## Computed longitudinal speed of sound and minimum optical phonon frequency of crystals that contain nickel

For 15 crystals that contain nickel, the following table gives the longitudinal speed of sound and minimum optical phonon frequency. These values come from calculations with MACE-MPA-0, carried out in MACE. While the other values are calculated, the mean atomic mass simply follows from the chemical formula of each crystal.

```
crystal     structure  longitudinal speed of sound (km/s)  mean atomic mass (u)  min. optical phonon at Γ (cm⁻¹)
NiCuAg4Sn2       Pmm2                               3.384                  98.9                             34.9
Fe4CoNi3          R3m                               5.172                  57.3                             39.4
Ni7Au           Fm-3m                               5.335                  76.0                             93.8
CoNi6Sn        P4/mmm                               5.726                  66.2                             73.1
Ni3RuSiGe3         Pm                               5.306                  65.4                            100.8
CoNiCu             C2                               5.671                  60.4                            112.4
Ni6SiGeSn         P-6                               4.816                  63.5                             58.9
Ni3IrSi4           Pm                               5.857                  60.1                            107.3
Ni3Ag3Sn2       P-4m2                               3.861                  92.1                             26.4
Al4NiCu          C2/m                               5.833                  38.4                             80.2
Ni3RuSi4           Pm                               6.616                  48.7                            128.3
CoNiPtRu         P4mm                               5.242                 103.4                             86.7
FeCoNi           P3m1                               5.429                  57.8                             94.5
Fe7CoNi5Pd       P4mm                               5.537                  60.7                             43.8
NiCu3Ir2        P-3m1                               4.788                 105.6                             52.8
```

Of all the crystals in the table, Ni3RuSi4 has the highest longitudinal speed of sound, at 6.616 km/s, whereas NiCuAg4Sn2 has the lowest longitudinal speed of sound, at 3.384 km/s. On the whole, the minimum optical phonon frequency and the longitudinal speed of sound rise together: where the minimum optical phonon frequency is higher, the longitudinal speed of sound is mostly higher too, with some exceptions. Ni3RuSiGe3 and CoNi6Sn run against this tendency. Ni3RuSiGe3 has the higher minimum optical phonon frequency (100.8 cm⁻¹ against 73.1 cm⁻¹), while its longitudinal speed of sound of 5.306 km/s is lower than the 5.726 km/s of CoNi6Sn. A further exception is CoNiPtRu: its minimum optical phonon frequency of 86.7 cm⁻¹ is higher than the 43.8 cm⁻¹ of Fe7CoNi5Pd, yet its longitudinal speed of sound, 5.242 km/s, is lower than that of Fe7CoNi5Pd, 5.537 km/s.